This table holds calculated minimum direct gap and electron affinity for 11 films with (110) faces that contain chlorine. The method was HSE06@PBE, run in GPAW 26.7.0. The structures were relaxed beforehand with PBE.

| crystal | crystal structure | film | minimum direct gap (eV) | electron affinity (eV) |
|---|---|---|---|---|
| K2BrCl(110) | P4/mmm | 6.6 Å | 5.740 | 1.314 |
| Cs2PtBr4Cl2(110) | – | 8 Å, Cl at the surface | 2.857 | 4.414 |
| LiCl(110) | rock salt | 20.0 Å | 6.431 | 1.345 |
| Cs2PbCl6(110) | Fm-3m | 3.8 Å | 2.913 | 5.255 |
| ZnCl2(110) | I-42d | 10.3 Å | 5.106 | 3.714 |
| NaCl(110) | rock salt | 10.0 Å | 5.522 | 1.736 |
| BaSrCl2F2(110) | Imma | 8.6 Å | 6.392 | 1.139 |
| Li2BrCl(110) | P4/mmm | 5.3 Å | 6.543 | 1.426 |
| BaSrCl4(110) | – | 10 Å, Sr at the surface | 5.815 | 1.575 |
| KCl(110) | CsCl type | 10.8 Å | 5.450 | 1.126 |
| RbNaICl(110) | P4mm | 6.5 Å | 4.988 | 1.635 |

The largest minimum direct gap belongs to Li2BrCl(110), with 6.543 eV. The smallest minimum direct gap belongs to Cs2PtBr4Cl2(110), with 2.857 eV. Here minimum direct gap and electron affinity mostly move in opposite directions. A larger minimum direct gap usually comes with a smaller electron affinity. Li2BrCl(110) is an exception. Its minimum direct gap is larger than that of KCl(110) (6.543 eV against 5.450 eV). Yet its electron affinity is larger: 1.426 eV against 1.126 eV.